# Computed formation energy and density of states near the Fermi level for crystals that contain gallium

Calculated with PBEsol in VASP 6.6.1, the formation energy and density of states near the Fermi level of 15 crystals that contain gallium are collected in the table below. The column of mean atomic mass needs no calculation, since it follows from the formula.

| crystal | structure | mean atomic mass (u) | formation energy (eV/atom) | DOS within 0.2 eV of the Fermi level (states/eV per atom) |
|---|---|---|---|---|
| GaRu3 | P6_3/mmc | 93.2 | 0.07 | 1.421 |
| Zr3Hf2Ga | P-6m2 | 116.7 | −0.11 | 0.873 |
| Ti2AlGa | Cmmm | 48.1 | −0.47 | 0.825 |
| BaGaAg2 | R-3m | 105.7 | −0.24 | 0.555 |
| Ga4N | Pm-3m | 58.6 | 0.36 | 0.482 |
| Ga2Tl2Bi3Sb | Pm | 162.1 | 0.06 | 0.482 |
| Ga2SbN | R3m | 68.8 | 0.14 | 0.403 |
| GaAg | R-3m | 88.8 | −0.03 | 0.338 |
| MnGaSe2Br | P2/m | 72.5 | −0.31 | 0.217 |
| Al3Ga2As2N3 | Cm | 41.2 | −0.58 | 0.176 |
| GaB2SbN2 | P3m1 | 40.2 | 0.26 | 0.175 |
| Ga2CuSiN4 | P-6m2 | 35.9 | −0.29 | 0.172 |
| GaIn3SbN3 | Pmm2 | 72.2 | 0.06 | 0.137 |
| GaIn3BiP3 | Pmm2 | 89.5 | −0.11 | 0.067 |
| Ga2In3Sb4As | R3m | 104.6 | −0.10 | 0.042 |

No clear link between the mean atomic mass and the formation energy appears among these crystals. Of all entries, Ga4N shows the highest formation energy and Al3Ga2As2N3 the lowest, with 0.36 eV/atom and −0.58 eV/atom respectively.